# Calculated band gaps of crystals that contain yttrium

For 9 crystals that contain yttrium, the band gaps were calculated with HSE06, using VASP 6.6.1. The results are given in the table below. The structures entering these calculations were taken from an earlier relaxation with PBE. Unlike the other columns, the mean atomic mass is not calculated but taken from the formula.

```
crystal	mean atomic mass (u)	band gap (eV)
Y2TaBiO7 (Imma)	62	3.16
YGaO3 (P3m1)	41	2.64
La2LuYO6 (P3m1)	64	5.05
Y2SeO2 (I4/mmm)	58	2.97
YAlN2 (R-3m)	36	1.79
YScAlInO6 (R3)	37	5.34
Y4P2S3 (P-43m)	57	0.90
YAlO3 (cubic perovskite)	33	4.38
Y2Hf2O7 (Fd-3m)	59	4.85
```

Among these crystals, the band gap of YScAlInO6 is the largest, at 5.34 eV. That of Y4P2S3 is the smallest, at 0.90 eV. In this set of crystals, the band gap does not follow the mean atomic mass in any recognizable way. For Y2SeO2 and Y2Hf2O7, the mean atomic mass is nearly equal (58 u and 59 u), while the band gap differs markedly (2.97 eV and 4.85 eV).